**Formation energy, density and mean nearest-neighbour distance of crystals that contain arsenic from calculation**

The formation energy, density and mean nearest-neighbour distance in this table belong to 8 crystals that contain arsenic and result from calculations with MACE-MPA-0 in MACE.

\begin{tabular}{lrrrr}
\hline
crystal & structure & formation energy (eV/atom) & density (g/cm³) & mean nearest-neighbour distance (Å) \\
\hline
GaIn3BiAs3 & Amm2 & -0.119 & 5.694 & 2.6815 \\
Zn4As2S & P4/mmm & 0.000 & 5.272 & 2.5681 \\
Ga3InAs3P & Amm2 & -0.299 & 4.908 & 2.4909 \\
Sc2AsO & R-3m & -2.026 & 4.743 & 2.4510 \\
Al4As3P & Amm2 & -0.516 & 3.332 & 2.4305 \\
FeAs & Pnma & -0.225 & 8.235 & 2.3130 \\
InB4Sb4As & R3m & 0.318 & 5.794 & 2.3046 \\
AlAsO4 & I-4 & -2.158 & 2.608 & 1.7183 \\
\hline
\end{tabular}

Sort the table by density, and the formation energy mostly increases along with it. Compare FeAs and Zn4As2S: the density is 8.235 g/cm³ for FeAs and 5.272 g/cm³ for Zn4As2S, while the formation energy is -0.225 eV/atom and 0.000 eV/atom. So FeAs has the higher density but a lower formation energy. The density ranges from 2.608 g/cm³ for AlAsO4 up to 8.235 g/cm³ for FeAs.